This brief covers 12 crystals that contain oxygen. Their refractive index at 193 nm, band gap and reflectance at 589 nm were calculated with mBJ, run in VASP 6.6.1. All structures were relaxed with HSE06 before these calculations. The mean atomic mass is fixed by the formula and does not depend on the calculations.

| crystal | structure | refractive index at 193 nm | band gap (eV) | mean atomic mass (u) | reflectance at 589 nm (%) |
|---|---|---|---|---|---|
| LaYO3 | cubic perovskite | 1.662 | 1.8 | 55 | 21.70 |
| BeO | P4_2/mnm | 1.655 | 9.4 | 13 | 4.96 |
| Ta2O5 | C2/m | 2.034 | 4.6 | 63 | 7.92 |
| TiGeO3 | cubic perovskite | 1.831 | 2.6 | 34 | 23.73 |
| GeCO4 | I-4 | 1.716 | 7.5 | 25 | 4.85 |
| HfGeO3 | cubic perovskite | 1.506 | 2.4 | 60 | 20.66 |
| SiGeO4 | I-4 | 1.494 | 7.8 | 27 | 2.84 |
| Sc2Ge2O7 | C2/m | 2.422 | 5.8 | 32 | 7.60 |
| LaAlO3 | cubic perovskite | 2.308 | 4.2 | 43 | 12.35 |
| SrSnO3 | I4/mcm | 2.059 | 3.5 | 51 | 8.77 |
| Mg5HgO6 | P-6m2 | 1.804 | 0.9 | 35 | 5.64 |
| Rb2KNb3O9 | P3m1 | 1.054 | 3.5 | 42 | 14.19 |

Of all the entries, Sc2Ge2O7 has the highest refractive index at 193 nm, at 2.422. The lowest refractive index at 193 nm, 1.054, is found for Rb2KNb3O9. The refractive index at 193 nm does not follow the mean atomic mass in any clear way here.